Using rev-vdW-DF2 in VASP 6.6.1, we obtain the density of states near the Fermi level and lattice parameter a of 17 crystals of space group P3m1 that contain carbon. The table below lists the results.

| crystal | DOS within 0.2 eV of the Fermi level (states/eV per atom) | a (Å) |
|---|---|---|
| TaSiSnC | 0.76 | 3.1671 |
| Zr2Mo3Sn2C3 | 0.67 | 3.3505 |
| TiMoC | 0.62 | 3.0028 |
| Nb2Mo2CO3 | 0.59 | 2.8608 |
| Ti2Si3Sn2C3 | 0.56 | 3.1501 |
| Zr2Ge2SnC | 0.56 | 3.3022 |
| Mo3Sn2Pb2C3 | 0.49 | 3.3963 |
| NbSi3C4 | 0.32 | 3.1412 |
| SiSn4C3 | 0.32 | 3.5305 |
| SiPb4C3 | 0.31 | 3.7172 |
| SiGe4C3 | 0.22 | 3.2508 |
| Si4GeC3 | 0.22 | 3.0462 |
| Si2Ge3C3 | 0.19 | 3.0820 |
| Ge2PbC3 | 0.19 | 2.9973 |
| Si2Sn3C3 | 0.19 | 3.2148 |
| Zr2Si3GeC4 | 0.17 | 3.1710 |
| Si3Sn2C | 0.14 | 3.8883 |

The density of states near the Fermi level is highest for TaSiSnC, at 0.76 states/eV per atom, and lowest for Si3Sn2C, at 0.14 states/eV per atom. Across the table, the density of states near the Fermi level gives no clear indication of the lattice parameter a. In the series SiGe4C3 0.22 states/eV per atom, SiSn4C3 0.32 states/eV per atom, SiPb4C3 0.31 states/eV per atom, in which a single element descends its group, the density of states near the Fermi level changes direction along the way. Of the crystals in the table, 4 contain molybdenum. Their mean density of states near the Fermi level is 0.59 states/eV per atom, that of the others 0.32 states/eV per atom.